Listed below are 13 crystals with the rock-salt structure together with their maximum lasting d-shell moment and maximum instantaneous d-shell moment. The values come from PBEsol+DMFT calculations performed in w2dynamics 1.1.5 on the bands of Quantum ESPRESSO 7.5. The geometries were taken from an earlier relaxation performed with r2SCAN. DMFT describes the paramagnet at 600 K. The mean atomic mass is not a calculated result but follows directly from the chemical formula.

```
crystal,mean atomic mass (u),max. lasting moment of a d shell (μB),max. instantaneous moment of a d shell (μB)
NbB,51.86,0.0,1.64
NiSi,43.39,0.0,0.97
PdTe,117.01,0.0,0.78
VC,31.48,0.1,1.72
NbS,62.48,0.2,1.77
MoP,63.46,0.3,1.83
CuO,39.77,0.9,0.96
CrN,33.00,2.8,3.00
FeS,43.95,3.8,3.81
FeSe,67.41,3.8,3.83
FeO,35.92,3.8,3.87
MnS,43.50,4.5,4.58
MnO,35.47,4.9,4.87
```

In general, the maximum lasting d-shell moment rises with the maximum instantaneous d-shell moment, though not in every case. The trend does not hold for VC and CuO. Although the maximum instantaneous d-shell moment of VC is larger (1.72 μB compared with 0.96 μB), its maximum lasting d-shell moment of 0.1 μB is smaller than the 0.9 μB of CuO. The series FeO 3.87 μB, FeS 3.81 μB, FeSe 3.83 μB shows no steady trend in the maximum instantaneous d-shell moment as one element moves down its group.